**Crystals of three elements and their minimum direct gaps**

The minimum direct gaps given here for 7 crystals of three elements are calculated values, obtained with r2SCAN in VASP. The crystal structures had previously been relaxed with PBEsol. The column of mean atomic mass is taken from the formulae and does not depend on the calculations.

\begin{tabular}{lrrr}
\hline
crystal & structure & mean atomic mass (u) & minimum direct gap (eV) \\
\hline
GaInAs2 & Pm & 83.60 & 0.274 \\
Zn4TeSe3 & P3m1 & 78.25 & 1.117 \\
Mg2Zn3O5 & I-4m2 & 32.47 & 1.903 \\
CaSO4 & F-43m & 22.69 & 5.756 \\
LiIn5Te8 & C2 & 114.42 & 0.862 \\
NbNO5 & P4/nmm & 26.70 & 2.923 \\
AlAuO2 & R-3m & 63.99 & 2.234 \\
\hline
\end{tabular}

Crystals with a larger minimum direct gap tend to have a lower mean atomic mass. One departure is seen for LiIn5Te8, whose minimum direct gap of 0.862 eV is larger than the 0.274 eV of GaInAs2, while its mean atomic mass of 114.42 u is higher than the 83.60 u of GaInAs2.

Values of minimum direct gap extend from 0.274 eV, calculated for GaInAs2, up to 5.756 eV, calculated for CaSO4. For the 4 crystals that contain oxygen, the mean minimum direct gap amounts to 3.204 eV. For all others it is 0.751 eV.